# Density of states near the Fermi level, change in volume per atom and distance to the site's neighbours for a set of point defects in crystals that contain vanadium

The table below lists the density of states near the Fermi level, change in volume per atom and distance to the site's neighbours of 10 point defects in crystals that contain vanadium, calculated with PBEsol in the unnamed code.

| crystal | crystal structure | defect | DOS within 0.4 eV of the Fermi level (states/eV per atom) | change in volume (%) | mean distance to neighbours (Å) |
|---|---|---|---|---|---|
| TiVMo2N4 | P-3m1 | 6.25% O | 0.398 | 0.306 | 2.175 |
| HfTi2VO8 | Cmm2 | Cr-doped, cell of 24 atoms | 0.253 | 0.473 | 1.959 |
| VC | rock salt | 25% Ti | 0.480 | 3.069 | 2.079 |
| V3Pt | Pm-3n | W-doped, cell of 32 atoms | 1.228 | 0.701 | 2.787 |
| V3Si | Pm-3n | Nb-doped, cell of 32 atoms | 1.217 | 1.329 | 2.755 |
| Zr4Ta3VC4N4 | P3m1 | Mo-doped, cell of 32 atoms | 0.604 | -0.717 | 2.194 |
| VCo2WSi2 | Pmc2_1 | 12.5% Ni | 0.703 | 0.200 | 2.572 |
| VB2 | P6/mmm | N-doped, cell of 24 atoms | 0.504 | 0.602 | 1.630 |
| V3Ge | Pm-3n | W-doped, cell of 32 atoms | 1.224 | 0.679 | 2.751 |
| VMoB4 | Pmmm | Nb-doped, cell of 24 atoms | 0.446 | 2.177 | 2.378 |

No clear connection between the change in volume per atom and the distance to the site's neighbours can be discerned in these data. Of the crystals in the table, VC with 25% Ti has the largest change in volume per atom (3.069 %) and Mo-doped Zr4Ta3VC4N4 the smallest (-0.717 %).